Below are the mean nearest-neighbour distance and net spin moment per atom of 12 films that contain titanium, each obtained from a PBEsol calculation in VASP.

| crystal | crystal structure | film | mean nearest-neighbour distance (Å) | net moment per atom (μB) |
|---|---|---|---|---|
| TiFeCo2(110) | – | 8 Å, Ti at the surface | 2.3862 | 1.084 |
| TiCoO3(0001) | R-3 | 4.6 Å | 1.8445 | 0.600 |
| TiCrN2(110) | P4/mmm | 4.2 Å | 1.9716 | 0.502 |
| TiNiO3(0001) | R-3 | 13.6 Å | 1.8846 | 0.385 |
| Li2TiNiO4(001) | – | 8 Å, Ni at the surface | 1.9777 | 0.170 |
| HfTiN2(11-20) | P-6m2 | 6.0 Å | 2.0204 | 0.160 |
| Mg2TiAl3Cu2(001) | – | 14 Å, Ti at the surface | 2.5453 | 0.158 |
| TiGaCo2(110) | – | 8 Å, Ga at the surface | 2.4341 | 0.120 |
| TiVSi2(100) | – | 7 Å, V at the surface | 2.5330 | 0.041 |
| Ti2GaCo3(110) | – | 12 Å, Ga at the surface | 2.4259 | 0.038 |
| TiAu2(100) | I4/mmm | 3.4 Å | 2.5875 | 0.000 |
| TiCo2Sn(110) | Heusler | 4.2 Å | 2.3430 | 0.000 |

In most cases, the net spin moment per atom is smaller where the mean nearest-neighbour distance is larger. Mg2TiAl3Cu2(001) runs against this: its mean nearest-neighbour distance is larger than that of TiCo2Sn(110) (2.5453 Å against 2.3430 Å), yet its net spin moment per atom is larger (0.158 μB against 0.000 μB).